## Crystals that contain niobium: minimum direct gap, density and mean nearest-neighbour distance

We begin with a table of 9 crystals that contain niobium and their minimum direct gap, density and mean nearest-neighbour distance. The values come from calculations with r2SCAN, carried out in VASP 6.6.1.

```
crystal	structure	minimum direct gap (eV)	density (g/cm³)	mean nearest-neighbour distance (Å)
LiNbS3	R3c	1.29	3.3	2.35
Ba2LuNbO6	Fm-3m	3.47	7.2	2.21
YNbPb2O6	P4/mmm	1.50	7.8	2.19
KLiNb2O6	C2	4.10	3.9	2.02
YNbO4	P2/c	4.17	5.6	1.97
LiNbO3	R-3c	3.08	4.6	1.97
Lu2ScNbO7	Cm	4.61	5.9	1.96
LiNbO3	P4mm	3.11	3.9	1.92
NbGaO4	P2/c	3.70	5.9	1.92
```

In this table the density and the minimum direct gap show no clear relation to each other. On average, the density is 3.9 g/cm³ for the 4 crystals that contain lithium and 6.5 g/cm³ for the rest.